## Properties of crystals of space group R3m that contain tin: band gaps

Listed here are band gaps for 9 crystals of space group R3m that contain tin. The values were obtained from calculations with PW91 in SIESTA. The crystal structures had been relaxed beforehand with PBEsol. Unlike the other columns, the mean atomic mass follows from the formula alone.

\begin{tabular}{lrr}
\hline
crystal & band gap (eV) & mean atomic mass (u) \\
\hline
MgCd3SiSnO8 & 0.927 & 45 \\
Si4SnC5 & 1.043 & 29 \\
SiGe4SnN8 & 1.542 & 39 \\
ZnSnSbAs & 0.000 & 95 \\
Sn4SeS7 & 0.904 & 65 \\
Mg3CdSiSnO8 & 1.943 & 33 \\
PtSn3SeS7 & 0.789 & 71 \\
SiGe2Sn & 0.000 & 73 \\
Hf2NiPtSn2 & 0.624 & 141 \\
\hline
\end{tabular}

Where the mean atomic mass is higher, the band gap is usually smaller. An exception is seen for Hf2NiPtSn2 and SiGe2Sn: Hf2NiPtSn2 has the higher mean atomic mass of the two (141 u against 73 u), yet its band gap is larger (0.624 eV against 0.000 eV). Calculations of this kind do not establish that every one of these crystals can be made. Some of them exist only on paper.